# Data set on films with (10-10) faces, with surface energy and mean nearest-neighbour distance

For 14 films with (10-10) faces, surface energy and mean nearest-neighbour distance were calculated with rigid-ion Morse in LAMMPS and are given in the table.

```
crystal         crystal structure    film  surface energy (J/m²)  mean nearest-neighbour distance (Å)
AlCuO2(10-10)            P6_3/mmc   4.9 Å                   1.11                               1.8114
BaZnO2(10-10)              P3_121  11.9 Å                   1.13                               2.1123
ZnO(10-10)               wurtzite   5.6 Å                   1.21                               1.9060
MgO(10-10)               wurtzite  11.5 Å                   1.22                               1.9563
MgZn5O6(10-10)               P31m   4.9 Å                   1.28                               1.9258
Mg5ZnO6(10-10)               P31m   5.0 Å                   1.28                               1.9458
CaMgO2(10-10)                R-3m   3.7 Å                   1.51                               2.1231
MgZnO2(10-10)                R-3m   3.5 Å                   1.82                               1.9865
MgNiO2(10-10)                R-3m   3.5 Å                   1.90                               2.0045
ScAl3O6(10-10)              P-3m1  10.9 Å                   1.94                               1.8445
ZrGe2O6(10-10)              P-31m  12.7 Å                   2.28                               1.8481
Mn2NiO3(10-10)              P-3m1   8.0 Å                   2.45                               2.0375
Mg2ZnO3(10-10)              P-3m1  10.4 Å                   2.78                               1.9963
MgNi2O3(10-10)              P-3m1   5.1 Å                   2.82                               1.9198
```

The mean nearest-neighbour distance and the surface energy did not follow each other in any clear way here. A similar mean nearest-neighbour distance (2.0045 Å for MgNiO2(10-10), 1.9963 Å for Mg2ZnO3(10-10)) did not mean a similar surface energy, which came out as 1.90 J/m² and 2.78 J/m².